**Films that contain nickel: calculated surface energy, work function and density of states near the Fermi level**

Calculations with PBEsol in GPAW 26.7.0 were carried out for 19 films that contain nickel, and the resulting surface energy, work function and density of states near the Fermi level are collected below.

```
crystal            crystal structure    film  surface energy (J/m²)  work function (eV)  DOS within 0.2 eV of the Fermi level (states/eV per atom)
ZnInNiBi(11-20)                 P3m1   8.6 Å                   0.86                4.35                                                      0.603
Ni2Mo(001)                      Immm   7.6 Å                   2.93                5.26                                                      1.194
CdNiHg2Pb2(11-20)               R-3m   7.0 Å                   0.55                4.06                                                      0.481
BaNi2As2(101)                 I4/mmm   7.7 Å                   0.76                4.05                                                      0.678
NbCoNiSi2(100)                 I-4m2   7.1 Å                   2.70                4.74                                                      0.918
Ti3Co2NiSi3(110)                Amm2   6.9 Å                   2.85                4.19                                                      0.852
TiNiGe2(100)                  Pmn2_1   3.9 Å                   1.27                4.53                                                      0.628
AlNi3(111)                Cu3Au type   4.1 Å                   2.22                4.96                                                      1.221
HfNiSi4(11-20)                  R-3m   3.7 Å                   1.64                4.34                                                      0.509
KNi2Se2(100)                  I4/mmm   5.8 Å                   0.52                3.80                                                      1.170
Al4Ni3Pt(100)                   Cmmm   8.7 Å                   2.34                4.26                                                      0.499
Fe3NiP2(100)                  Pmn2_1   3.5 Å                   2.24                4.70                                                      0.882
NiMoP2(11-20)               P6_3/mmc   5.0 Å                   2.13                4.88                                                      0.400
CoNiSiGe(001)                   P2_1  13.6 Å                   1.60                4.81                                                      0.406
FeNi(001)                       Pmma   8.6 Å                   2.41                4.63                                                      0.775
NiRuSiGe(001)                   P2_1   4.6 Å                   2.17                4.50                                                      0.700
Ni3Bi4(001)                     C2/m   5.4 Å                   0.31                3.98                                                      0.537
TiAlNiRu(110)                   P4mm   8.6 Å                   2.09                4.59                                                      0.482
CoNiB2(100)                   Pmn2_1   5.9 Å                   3.16                5.34                                                      0.613
```

Crystals with a higher surface energy tend to have a larger work function as well, though not without exceptions. An exception is seen for Ti3Co2NiSi3(110) and CoNiSiGe(001): Ti3Co2NiSi3(110) has the higher surface energy of the two (2.85 J/m² against 1.60 J/m²), yet its work function is smaller (4.19 eV against 4.81 eV). For Al4Ni3Pt(100), a higher surface energy is obtained than for TiAlNiRu(110) (2.34 J/m² against 2.09 J/m²). Even so, the work function of Al4Ni3Pt(100) (4.26 eV) is smaller than that of TiAlNiRu(110) (4.59 eV), so this pair runs counter to the tendency as well.